Mean nearest-neighbour distance, formation energy and density for crystals that contain titanium

Below are the mean nearest-neighbour distance, formation energy and density of 8 crystals that contain titanium, each obtained from an r2SCAN calculation in VASP.

| crystal | mean nearest-neighbour distance (Å) | formation energy (eV/atom) | density (g/cm³) |
|---|---|---|---|
| HfTiPb2O6 (I4/m) | 2.12 | -2.702 | 9.4 |
| TiTa2NbO8 (Cmmm) | 2.00 | -2.970 | 7.6 |
| Ti2TaSiC2 (P-6m2) | 2.23 | -0.863 | 7.4 |
| TiPdSi (half-Heusler) | 2.53 | -0.709 | 6.1 |
| Ti2VMoSi4 (Pmmm) | 2.52 | -0.369 | 5.3 |
| TiTaNbAl9 (Fmm2) | 2.70 | -0.435 | 5.0 |
| ZrTiGe2O6 (P4/mmm) | 2.10 | -2.149 | 5.0 |
| ZrTiSi4 (P-1) | 2.51 | -0.565 | 4.5 |

Where the formation energy is higher, the mean nearest-neighbour distance is usually larger too. Ti2VMoSi4 has a higher formation energy than TiPdSi (-0.369 eV/atom against -0.709 eV/atom). Its mean nearest-neighbour distance is nevertheless smaller: 2.52 Å against 2.53 Å. For TiTaNbAl9 the mean nearest-neighbour distance is 2.70 Å, the largest mean nearest-neighbour distance listed. For TiTa2NbO8 it is 2.00 Å, the smallest mean nearest-neighbour distance listed.